**Crystals of space group P4/mmm and their basal-plane product of resistivity and mean free path and basal-plane Drude plasma energy**

In this section I turn to 17 crystals of space group P4/mmm. Their basal-plane product of resistivity and mean free path and basal-plane Drude plasma energy, as listed below, come from calculations with PBEsol that I carried out in VASP 6.6.1. The column of mean atomic masses stands apart from the others: its values follow from the composition alone.

```
crystal   basal-plane product of resistivity and mean free path (×10⁻¹⁶ Ω m²)  basal-plane Drude plasma energy (eV)  mean atomic mass (u)
AlCuPd2                                                                23.053                                 4.100                  75.8
VWGe4                                                                  13.953                                 4.004                  87.6
Al3NiRh2                                                               13.167                                 5.108                  57.6
In4CuAu                                                                10.869                                 7.454                 120.0
TiAl2Rh                                                                 8.576                                 5.186                  51.2
Ti3In                                                                   8.101                                 3.871                  64.6
TaW2Mo3                                                                 7.895                                 7.363                 139.4
Nb3AlCu2                                                                7.240                                 6.239                  72.1
FeCo2Pd                                                                 7.234                                 6.206                  70.0
NiCu3                                                                   6.574                                 6.477                  62.3
VCr                                                                     5.496                                 6.891                  51.5
Ni3Pd                                                                   4.886                                 6.445                  70.6
TiTaMo2                                                                 4.845                                 7.808                 105.2
TaNb                                                                    4.390                                 8.189                 136.9
NiTc                                                                    4.382                                 7.705                  77.8
Ti3W                                                                    4.362                                 6.377                  81.9
TiNb3                                                                   4.282                                 7.426                  81.6
```

A higher basal-plane Drude plasma energy goes, in most cases, with a smaller basal-plane product of resistivity and mean free path. Consider In4CuAu and Ti3W. The basal-plane Drude plasma energy is 7.454 eV for In4CuAu and 6.377 eV for Ti3W, so In4CuAu has the higher basal-plane Drude plasma energy. Its basal-plane product of resistivity and mean free path, however, is larger: 10.869 ×10⁻¹⁶ Ω m², as against 4.362 ×10⁻¹⁶ Ω m². I find another exception in Al3NiRh2 and Ti3In. With a basal-plane Drude plasma energy of 5.108 eV, Al3NiRh2 exceeds Ti3In (3.871 eV), but the basal-plane product of resistivity and mean free path of Al3NiRh2, 13.167 ×10⁻¹⁶ Ω m², is larger than the 8.101 ×10⁻¹⁶ Ω m² found for Ti3In. If I take only the 3 crystals that contain tantalum, the mean basal-plane Drude plasma energy comes to 7.787 eV. The remaining crystals give a mean of 5.963 eV. Of the crystals in the table, TaNb has the highest basal-plane Drude plasma energy, 8.189 eV, and Ti3In the lowest, 3.871 eV.